### Crystals that contain cadmium: net spin moment per atom and degree of spin polarisation near the Fermi level

Using VASP with PBE, the net spin moment per atom and degree of spin polarisation near the Fermi level were calculated for 7 crystals that contain cadmium, and the results are collected in the table below. Before these calculations, the crystal structures were relaxed with PBEsol, which is another method. The column with the mean atomic mass follows from the formula alone and is not a calculated result.

| crystal | structure | net moment per atom (μB) | mean atomic mass (u) | degree of spin polarisation (%) |
|---|---|---|---|---|
| CdCoTe2 | R3m | 0.5 | 106.64 | 18 |
| CrCd2Ge2 | Imm2 | 0.7 | 84.42 | 19 |
| CrCdTeS | P3m1 | 0.9 | 81.02 | 3 |
| TiVCd3Cu3 | P4mm | 0.1 | 78.33 | 11 |
| Mn3Zn2Cd | Cmmm | 1.5 | 68.00 | 53 |
| VCdSeO2 | P4/mmm | 0.2 | 54.86 | 68 |
| TiCdH3F3 | Pmmm | 0.0 | 27.54 | 70 |

The highest degree of spin polarisation near the Fermi level is found for TiCdH3F3 and the lowest for CrCdTeS, with values of 70 % and 3 %. When the crystals are compared, those with a higher degree of spin polarisation near the Fermi level usually show a lower mean atomic mass, though there may be exceptions. An exception is CdCoTe2: its degree of spin polarisation near the Fermi level is higher than that of CrCdTeS (18 % against 3 %), yet its mean atomic mass is higher (106.64 u against 81.02 u).